## Table of density of states near the Fermi level and Fermi velocity for crystals that contain carbon

Density of states near the Fermi level and Fermi velocity were calculated for 9 crystals that contain carbon with PW91 in SIESTA and are collected below. Relaxation was done separately, with PBEsol. Note on mean atomic mass: derived from the formula only.

```
crystal  structure  DOS within 0.2 eV of the Fermi level (states/eV per atom)  mean atomic mass (u)  mean Fermi velocity (×10⁵ m/s)
TaMoC2       P-3m1                                                      0.571                  75.2                            3.90
Ti2CN         R-3m                                                      0.323                  30.4                            6.14
ZrTiC          R3m                                                      0.532                  50.4                            3.29
TaCrC2        R-3m                                                      0.428                  64.2                            4.33
TiMoC2       P-3m1                                                      0.495                  42.0                            3.11
VMoC2        P-3m1                                                      0.732                  42.7                            3.11
HfWCN         P3m1                                                      0.362                  97.1                            3.67
TaMnC2        Amm2                                                      0.535                  65.0                            3.47
SiC        WC type                                                      0.287                  20.0                           10.79
```

The highest density of states near the Fermi level belongs to VMoC2 (0.732 states/eV per atom) and the lowest to SiC (0.287 states/eV per atom). Where the Fermi velocity is higher, the density of states near the Fermi level is mostly lower. Exception: TaMoC2 has the higher Fermi velocity (3.90 ×10⁵ m/s vs 3.11 ×10⁵ m/s for TiMoC2), but its density of states near the Fermi level is higher (0.571 states/eV per atom vs 0.495 states/eV per atom). The 3 crystals that contain molybdenum average 0.599 states/eV per atom in density of states near the Fermi level. The others average 0.411 states/eV per atom.